### Calculated elastic constant C13 and Poisson's ratio for crystals of two elements

The 6 crystals of two elements in the following table were each treated with PET-OMat-S+D3(BJ) in UPET 0.3.1, and the table shows the calculated elastic constant C13 and Poisson's ratio.

| crystal | structure | C13 (GPa) | Poisson's ratio |
|---|---|---|---|
| Sb2Se3 | R-3m | 28.3 | 0.2892 |
| Sb2S3 | P-3m1 | 24.8 | 0.3136 |
| SiSe2 | CdI2 type | 22.3 | 0.2749 |
| SiS2 | CdI2 type | 19.9 | 0.2575 |
| VBr2 | CdI2 type | 10.6 | 0.2300 |
| SiO2 | CdI2 type | 2.8 | 0.2555 |

Sb2S3 has the highest Poisson's ratio in the table, at 0.3136, whereas the lowest Poisson's ratio belongs to VBr2, at 0.2300. On the whole, the elastic constant C13 is higher where the Poisson's ratio is higher. Sb2S3 and Sb2Se3 go against this tendency. The Poisson's ratio is higher for Sb2S3 (0.3136) than for Sb2Se3 (0.2892), whereas the elastic constant C13 of Sb2S3, 24.8 GPa, is lower than that of Sb2Se3, 28.3 GPa. With a Poisson's ratio of 0.2575, SiS2 is very close to SiO2 (0.2555), but the elastic constant C13 differs markedly between the two (19.9 GPa against 2.8 GPa).